Ionisation energy and surface energy across films that contain tungsten

This memo reports ionisation energy and surface energy for 6 films that contain tungsten. All values come from PBE calculations in VASP 6.6.1.

```
crystal        crystal structure    film  ionisation energy (eV)  surface energy (J/m²)
TiWO5(100)                Pmn2_1   5.7 Å                     7.1                  0.585
La2WO6(11-20)                R-3  12.8 Å                     5.8                  0.603
MgWO4(001)                  P2/c   5.0 Å                     7.8                  0.719
WO3(100)                  P4/ncc  10.7 Å                     8.6                  0.767
AlGaWO6(100)             P-42_1m   9.2 Å                     7.5                  0.961
WSiN2(11-20)                P3m1   4.3 Å                     4.2                  2.104
```

In this set the ionisation energy does not follow the surface energy in any clear way. WSiN2(11-20) tops the table in surface energy with 2.104 J/m². TiWO5(100) sits at the bottom with 0.585 J/m².